## Computed formation energy, lattice parameter a, density and lattice parameter b for crystals of space group Ama2 that contain sulfur

Using PET-MAD-S 1.6 in UPET 0.3.1, we computed the formation energy, lattice parameter a, density and lattice parameter b of 13 crystals of space group Ama2 that contain sulfur. The table summarizes what came out.

| crystal | formation energy (eV/atom) | a (Å) | density (g/cm³) | b (Å) |
|---|---|---|---|---|
| Ag2GePbS4 | −0.3011 | 7.522 | 5.2 | 7.45 |
| ZnCu2PbS4 | −0.4488 | 7.690 | 5.4 | 8.09 |
| Cu2ZnSnS4 | −0.5131 | 7.671 | 4.6 | 7.76 |
| SnPb2S4 | −0.5953 | 9.811 | 5.8 | 10.32 |
| AlGaAg2S4 | −0.6912 | 7.896 | 4.2 | 8.13 |
| In2CdS4 | −0.7803 | 8.094 | 4.2 | 8.10 |
| Ga2CdS4 | −0.8237 | 7.776 | 3.9 | 7.83 |
| GaInCdS4 | −0.8256 | 8.185 | 4.1 | 8.18 |
| ZnGa2S4 | −0.9079 | 7.511 | 3.8 | 7.51 |
| Mg2AlAgS4 | −1.2765 | 7.885 | 2.9 | 7.85 |
| Ca2SnS4 | −1.5725 | 9.740 | 3.1 | 10.11 |
| Sr2SnS4 | −1.6651 | 10.053 | 3.7 | 10.39 |
| Ba2SnS4 | −1.7248 | 10.428 | 4.0 | 10.83 |

Of the crystals listed, Ba2SnS4 has the largest lattice parameter a (10.428 Å) and ZnGa2S4 has the smallest lattice parameter a (7.511 Å). In most rows, a larger lattice parameter b is paired with a larger lattice parameter a. Treat this as a tendency, not a rule. A counterexample: ZnCu2PbS4 (lattice parameter b 8.09 Å, lattice parameter a 7.690 Å) and Ga2CdS4 (lattice parameter b 7.83 Å, lattice parameter a 7.776 Å). The lattice parameter b of ZnCu2PbS4 is larger, yet its lattice parameter a is smaller. For Ca2SnS4 9.740 Å, Sr2SnS4 10.053 Å, Ba2SnS4 10.428 Å, where only one element changes down a group of the periodic table, the lattice parameter a increases throughout. The mean lattice parameter a is 9.541 Å among the 5 crystals that contain tin and 7.820 Å among those that do not.